The table below lists the minimum direct gap and effective hole mass of 11 crystals that contain aluminium, calculated with LDA (VWN) in FLEUR. All geometries come from an earlier relaxation with PBE. No calculation is behind the mean atomic mass. It is fixed by the formula.

| crystal | structure | minimum direct gap (eV) | mean atomic mass (u) | hole mass (mₑ) |
|---|---|---|---|---|
| AlGa2As3 | Imm2 | 0.46 | 65.2 | 0.079 |
| GaAlP2 | P-4m2 | 1.56 | 39.7 | 0.253 |
| YAlInN3 | P3m1 | 1.87 | 45.5 | 0.714 |
| AlInP2 | P-4m2 | 1.36 | 50.9 | 0.221 |
| YAlGaN3 | P3m1 | 1.49 | 37.9 | 0.561 |
| Sc5Al3N8 | Pm | 0.36 | 26.1 | 0.428 |
| Al3As2P | I-4m2 | 1.75 | 43.6 | 0.252 |
| AlSb | zinc blende | 1.10 | 74.4 | 0.150 |
| Al4SbAs3 | P-43m | 0.64 | 56.8 | 0.173 |
| YAlN2 | P4/mmm | 0.33 | 36.0 | 0.190 |
| LiAlO2 | R-3m | 6.25 | 16.5 | 1.759 |

Of all entries, LiAlO2 has the largest effective hole mass at 1.759 mₑ, while AlGa2As3 has the smallest at 0.079 mₑ. Effective hole mass and mean atomic mass tend to move in opposite directions here, with some exceptions. One exception: YAlInN3 has the larger effective hole mass (0.714 mₑ against 0.190 mₑ for YAlN2), yet its mean atomic mass (45.5 u) is higher than that of YAlN2 (36.0 u).